I calculated the band gap and electron affinity of 10 films with (001) faces with LDA, using Quantum ESPRESSO 7.5, and put the results in the table below. All geometries had been relaxed with PBEsol before I ran these calculations.

\begin{tabular}{lrrrr}
\hline
crystal & crystal structure & film & band gap (eV) & electron affinity (eV) \\
\hline
GaInO3(001) & C2/m & 11.8 Å & 0.561 & 6.322 \\
SnO2(001) & – & 8 Å, Sn at the surface & 0.506 & 6.279 \\
TiO2(001) & I4\_1/amd & 7.2 Å & 1.530 & 5.051 \\
AgCl(001) & – & 11 Å, Ag at the surface & 0.818 & 4.902 \\
NaAsBrF5(001) & – & 8 Å, Br at the surface & 2.736 & 4.850 \\
MgGeO3(001) & C2/c & 10.2 Å & 2.402 & 4.244 \\
Cu4Au2S3(001) & – & 8 Å, Au at the surface & 0.809 & 4.232 \\
Zn3Cd2F10(001) & – & 8 Å, Cd at the surface & 2.733 & 4.210 \\
MgSiO3(001) & C2/c & 4.9 Å & 3.348 & 2.747 \\
CsSbO2(001) & C2/c & 7.1 Å & 2.429 & 2.214 \\
\hline
\end{tabular}

MgSiO3(001) has the largest band gap in the table at 3.348 eV, and SnO2(001) has the smallest band gap at 0.506 eV. The band gap and the electron affinity run against each other fairly well: a larger band gap mostly means a smaller electron affinity, with some exceptions.

It doesn't hold for every pair. For TiO2(001) I get a band gap of 1.530 eV and an electron affinity of 5.051 eV, for Cu4Au2S3(001) a band gap of 0.809 eV and an electron affinity of 4.232 eV, so TiO2(001) has the larger band gap but its electron affinity is larger. With a band gap of 2.402 eV for MgGeO3(001) and 2.429 eV for CsSbO2(001), the two are close, yet the electron affinity comes out at 4.244 eV and 2.214 eV.